PBE calculations in the unnamed code gave the change in volume per atom, density of states near the Fermi level and maximum atomic spin moment listed here for 15 point defects in crystals that contain iron.

```
crystal      crystal structure                      defect  change in volume (%)  DOS within 0.4 eV of the Fermi level (states/eV per atom)  max. spin moment of an atom (μB)
Al2FeB6                   R-3m                      25% Ge                 3.317                                                       0.25                             1.768
Fe3Co4Ni5                 Pmmm                      20% Ga                 2.000                                                       0.92                             2.717
AlGaFeCo                  P4mm  Cd-doped, cell of 32 atoms                 1.851                                                       0.80                             0.762
Ga4FeAgSe8                  C2  Br-doped, cell of 28 atoms                 1.831                                                       0.28                             3.256
MnFe6Co                 P4/mmm  Pd-doped, cell of 32 atoms                 1.619                                                       0.97                             2.426
Al3FeCo4                 Im-3m  Pt-doped, cell of 32 atoms                 1.461                                                       0.54                             2.687
Fe2Ni3                    R-3m                    8.33% Mn                 0.891                                                       1.13                             3.223
TaFe2                 P6_3/mmc  Sn-doped, cell of 36 atoms                 0.753                                                       1.21                             1.502
Fe5Co2                    Fmmm                    12.5% Zn                 0.415                                                       0.92                             2.612
Fe                         bcc  Co-doped, cell of 32 atoms                 0.320                                                       0.90                             2.317
FePd4                     R-3m                    14.3% Cr                 0.256                                                       1.20                             3.047
Fe5Co                     Cmmm                      25% Ni                -0.059                                                       0.96                             2.508
FeB                       Pnma                    12.5% Co                -0.274                                                       0.77                             1.288
Fe2Ni2PdPt3               Cmmm                    12.5% Co                -0.281                                                       0.98                             3.211
Al2Fe3Mo3C2              P-4m2                    8.33% Cr                -1.082                                                       0.85                             1.706
```

Sorting by density of states near the Fermi level gives no clear order in maximum atomic spin moment. The 3 crystals that contain nickel average 3.050 μB in maximum atomic spin moment, the others 2.157 μB.